### A survey of distance to the site's neighbours and change in volume per atom in point defects in crystals that contain sulfur

The table below lists the calculated distance to the site's neighbours and change in volume per atom of 10 point defects in crystals that contain sulfur. All values were obtained with PET-OMAD-S in UPET 0.3.1.

| crystal | crystal structure | defect | mean distance to neighbours (Å) | change in volume (%) |
|---|---|---|---|---|
| CuInS2 | I-42d | Rh-doped, cell of 32 atoms | 2.285 | −2.44 |
| Cu2ZnSnS4 | Pmn2_1 | Ga-doped, cell of 32 atoms | 2.296 | −1.65 |
| HgSO4 | Pmn2_1 | 12.5% In | 2.169 | −0.86 |
| Cu2HgGeS4 | Pmn2_1 | P-doped, cell of 32 atoms | 2.282 | 0.14 |
| Zn2Cd3S5 | Cm | In-doped, cell of 30 atoms | 2.488 | 0.58 |
| TaInSe2S2 | P2_1/c | 6.25% As | 2.598 | 0.65 |
| Cd6TeSeS4 | P3m1 | In-doped, cell of 36 atoms | 2.525 | 0.77 |
| CdZnS2 | P3m1 | Mg-doped, cell of 36 atoms | 2.463 | 0.88 |
| ZnS | zinc blende | 6.25% Br | 2.614 | 1.95 |
| ZnCuTeS | R3m | 25% Sb | 2.631 | 5.96 |

There is a general tendency for the distance to the site's neighbours to be larger where the change in volume per atom is larger. The trend fails for HgSO4 with 12.5% In against Rh-doped CuInS2: HgSO4 with 12.5% In leads in change in volume per atom (−0.86 % against −2.44 %), but its distance to the site's neighbours is smaller (2.169 Å against 2.285 Å). The largest distance to the site's neighbours in the table belongs to ZnCuTeS with 25% Sb (2.631 Å), the smallest to HgSO4 with 12.5% In (2.169 Å).